Below are 15 crystals of space group P3m1 with their bulk modulus and elastic constant C33, all computed at the SevenNet-l3i5 level using SevenNet.

```
crystal      bulk modulus (GPa)  C33 (GPa)
K2Pb2CS                    17.7       41.0
LuScAl2O6                  83.9       58.5
CuAgSn3                    56.4       61.5
Si2GeSn3                   48.2       87.2
ZrGe3Sn4                   55.0      105.3
Al2In4As3P3                59.2      109.6
Zn2SeS                     62.3      114.2
CaZnCdO3                   92.8      133.6
Al2InP3                    67.9      147.6
Al6CoNiRu                 102.0      149.4
Mg3Zn2CdO6                113.3      161.6
ZnCdO2                    109.8      184.6
Ga2Cu9Au                  128.7      188.8
Hf3Ti3Si2C4               176.0      269.8
NbCrSi3C5                 178.5      303.0
```

Looking across the table, bulk modulus and elastic constant C33 mostly move together, a higher bulk modulus usually meaning a higher elastic constant C33. Despite a bulk modulus of 83.9 GPa, higher than the 55.0 GPa of ZrGe3Sn4, LuScAl2O6 has an elastic constant C33 of 58.5 GPa, which is lower than the 105.3 GPa of ZrGe3Sn4. Of all entries, NbCrSi3C5 has the highest elastic constant C33, at 303.0 GPa, and K2Pb2CS the lowest, at 41.0 GPa.